## Gallium vacancies and their computed outward shift of the neighbours, maximum shift of a host atom, density of states near the Fermi level and defect formation energy

The table below lists outward shift of the neighbours, maximum shift of a host atom, density of states near the Fermi level and defect formation energy for 13 gallium vacancies, all calculated with PBEsol in the unnamed code.

```
crystal,crystal structure,defect,mean outward shift of neighbours (Å),max. shift of a host atom (Å),DOS within 0.4 eV of the Fermi level (states/eV per atom),defect formation energy (eV)
Ga4In2Sb5As,Pm,"Ga vacancy (site 3 of 4), cell of 23 atoms",-0.498,2.04,0.204,1.497
Ga2InB2Sb5,R3m,"Ga vacancy (site 2 of 2), cell of 29 atoms",-0.395,0.45,0.238,0.898
Ga5Sb4As,R3m,"Ga vacancy (site 1 of 5), cell of 29 atoms",-0.378,0.40,0.244,1.912
Ga3Pt2,P-3m1,"Ga vacancy (11-fold site), cell of 29 atoms",-0.073,0.24,0.270,0.535
Ga4Ru3,C2/m,"Ga vacancy (7-fold site), cell of 34 atoms",-0.051,0.21,0.732,2.334
LaGa3Cu,I4mm,"Ga vacancy (5-fold site), cell of 24 atoms",-0.143,0.17,0.410,1.943
AlGa,Pm,"Ga vacancy (next to 9 Al and 3 Ga), cell of 31 atoms",-0.068,0.16,0.375,0.529
ScZrGa2Ge2,Amm2,"Ga vacancy (site 1 of 2), cell of 35 atoms",-0.051,0.14,0.426,1.046
Th2Ga,I4/mcm,"Ga vacancy, cell of 23 atoms",0.013,0.09,1.089,0.880
SrGa2NiPt,P4/nmm,"Ga vacancy (4-fold site), cell of 29 atoms",0.053,0.08,0.510,1.831
ZrTi2Ga4,I4/mmm,"Ga vacancy, cell of 27 atoms",-0.059,0.08,0.752,2.665
BaGa6Ir,P4/mmm,"Ga vacancy (next to 5 Ga), cell of 31 atoms",0.000,0.04,0.441,1.298
Cr2GaC,P6_3/mmc,"Ga vacancy, cell of 31 atoms",0.009,0.02,0.859,1.931
```

The density of states near the Fermi level and the outward shift of the neighbours tend to go up together: where the density of states near the Fermi level is higher, the outward shift of the neighbours is mostly larger as well. The tendency does not hold for the Ga vacancy in ZrTi2Ga4 and the Ga vacancy in BaGa6Ir. The density of states near the Fermi level is 0.752 states/eV per atom for the Ga vacancy in ZrTi2Ga4 and 0.441 states/eV per atom for the Ga vacancy in BaGa6Ir, while the outward shift of the neighbours is −0.059 Å and 0.000 Å respectively, so the outward shift of the neighbours of the Ga vacancy in ZrTi2Ga4 is smaller. Likewise, when we compare the Ga vacancy in Cr2GaC with the Ga vacancy in SrGa2NiPt, we see a higher density of states near the Fermi level for the Ga vacancy in Cr2GaC (0.859 states/eV per atom vs. 0.510 states/eV per atom) together with a smaller outward shift of the neighbours (0.009 Å vs. 0.053 Å). Defect energies here are for neutral defects, with atoms taken from or given to the pure elements.